# Results for crystals of space group I4_1/amd: calculated mean nearest-neighbour distance and band gap

For each of 15 crystals of space group I4_1/amd, the mean nearest-neighbour distance and band gap given in the table were obtained from PBE calculations carried out with CP2K.

| crystal | mean nearest-neighbour distance (Å) | band gap (eV) |
|---|---|---|
| YPO4 | 1.6889 | 5.786 |
| CaWO4 | 1.8842 | 4.465 |
| WPbO4 | 1.9208 | 3.806 |
| IrO2 | 1.9947 | 0.000 |
| ScAlN2 | 2.0469 | 0.942 |
| ZrO2 | 2.0881 | 3.874 |
| ScGaN2 | 2.0913 | 1.590 |
| BaAg4N2 | 2.3030 | 0.000 |
| HfTiSe4 | 2.4198 | 0.737 |
| SiGe2 | 2.4377 | 0.495 |
| Si | 2.4954 | 0.000 |
| SrSi2 | 2.6180 | 0.000 |
| Ge | 2.7029 | 0.000 |
| Tl2Ru | 2.7069 | 0.000 |
| LaGe2 | 2.8237 | 0.000 |

LaGe2 shows the largest mean nearest-neighbour distance in the set, 2.8237 Å, while the smallest mean nearest-neighbour distance, 1.6889 Å, is found for YPO4. Crystals with a larger band gap tend to have a smaller mean nearest-neighbour distance, although the trend is not without exceptions. One departure from the trend concerns HfTiSe4 and IrO2. With 0.737 eV against 0.000 eV, HfTiSe4 has the larger band gap, but its mean nearest-neighbour distance (2.4198 Å) is larger than that of IrO2 (1.9947 Å).

It is known that PBE usually gives band gaps smaller than those measured.